The table below lists the mean nearest-neighbour distance and maximum zone-centre phonon frequency without LO shift of 6 crystals with the cubic Laves structure, calculated with PBE in Quantum ESPRESSO. Note the mean atomic mass column: it comes straight from the formula rather than from the calculations.

```
crystal,mean atomic mass (u),mean nearest-neighbour distance (Å),"max. phonon at Γ, no LO shift (cm⁻¹)"
NbZn2,75,2.668,324.1
LaSc2,76,3.370,153.3
MgPt2,138,2.804,256.7
ZrW2,153,2.862,255.6
Au2Pb,200,3.035,168.0
Au2Bi,201,3.023,174.3
```

The mean nearest-neighbour distance ranges from 2.668 Å for NbZn2 to 3.370 Å for LaSc2. Sorting by maximum zone-centre phonon frequency without LO shift instead of mean nearest-neighbour distance simply turns the list upside down, with no exceptions.